## Calculated band gap and effective electron mass of crystals of space group Ibam

Below are band gap and effective electron mass for 10 crystals of space group Ibam, as obtained from calculations with PBE in Quantum ESPRESSO 7.5.

| crystal | band gap (eV) | electron mass (mₑ) |
|---|---|---|
| Na2CdAu4S4 | 1.5 | 0.37 |
| Sr2ZnP2 | 0.8 | 0.63 |
| Sr2HgP2 | 0.5 | 0.75 |
| Sr2SI2 | 3.1 | 0.33 |
| Sr2I2O | 3.3 | 0.30 |
| Cs2CdAu4S4 | 2.1 | 0.48 |
| Ba2SI2 | 2.8 | 0.62 |
| Sr2SBr2 | 3.1 | 0.38 |
| Sr2SCl2 | 3.2 | 0.46 |
| Ba2I2O | 3.1 | 0.56 |

The band gap ranges from 0.5 eV for Sr2HgP2 to 3.3 eV for Sr2I2O. Effective electron mass and band gap tend to move in opposite directions here. Crystals with a larger effective electron mass mostly show a smaller band gap. Ba2I2O and Na2CdAu4S4 do not follow this tendency. Ba2I2O has the larger effective electron mass (0.56 mₑ against 0.37 mₑ), but its band gap is larger (3.1 eV against 1.5 eV). A second exception is Sr2SCl2 against Sr2SI2: the effective electron mass of Sr2SCl2 is larger (0.46 mₑ against 0.33 mₑ), yet its band gap is larger (3.2 eV against 3.1 eV). With almost equal effective electron mass values, 0.63 mₑ for Sr2ZnP2 and 0.62 mₑ for Ba2SI2, the two differ clearly in band gap: 0.8 eV against 2.8 eV. Averaged over the 4 entries that contain iodine, the band gap is 3.1 eV, compared with 1.9 eV for the rest. Known tendency of PBE: band gaps below the measured ones.